### Band gap and mean nearest-neighbour distance in a set of films with (111) faces

The table lists 6 films with (111) faces with their band gap and mean nearest-neighbour distance. All values were calculated with PW91 in SIESTA.

| crystal | crystal structure | film | band gap (eV) | mean nearest-neighbour distance (Å) |
|---|---|---|---|---|
| Ag(111) | – | 12 Å, Ag at the surface | 0.00 | 2.8666 |
| SrF2(111) | fluorite | 16.6 Å | 6.59 | 2.5191 |
| Al2Ag3(111) | – | 12 Å, Al at the surface | 0.00 | 2.8666 |
| Cu(111) | fcc | 10.3 Å | 0.00 | 2.5461 |
| Ag3Au2(111) | – | 12 Å, Au at the surface | 0.00 | 2.8666 |
| Cu2Ag3(111) | – | 12 Å, Cu at the surface | 0.00 | 2.7524 |

Compare the mean nearest-neighbour distance with the band gap. In most cases the crystal whose mean nearest-neighbour distance is larger has the smaller band gap.